For 8 crystals that contain yttrium I calculated band gaps with OFR2. The runs were done in VASP, and the results are in the table. Geometries come from an earlier relaxation with PBEsol. Unlike the other columns, mean atomic mass follows from the formula and was not calculated.

```
crystal            band gap (eV)  mean atomic mass (u)
YAuS2 (R-3m)                1.86                    87
Y2Au2S3O (Pm)               1.78                    85
YAuSO (R3m)                 1.55                    83
Y2Au2SO3 (Pm)               2.10                    81
Y4BiSbS4 (P4/mmm)           0.00                    81
YAuO2 (R-3m)                2.73                    79
LaLu2YO6 (Pmn2_1)           4.45                    67
LuYO3 (Pnma)                4.38                    62
```

In most cases, the crystal with the larger band gap has the lower mean atomic mass. YAuS2 goes against this: its band gap is larger than that of Y4BiSbS4 (1.86 eV against 0.00 eV), yet its mean atomic mass is higher (87 u against 81 u). Mean band gap: 1.46 eV for the 5 crystals that contain sulfur, 3.85 eV for the remaining ones.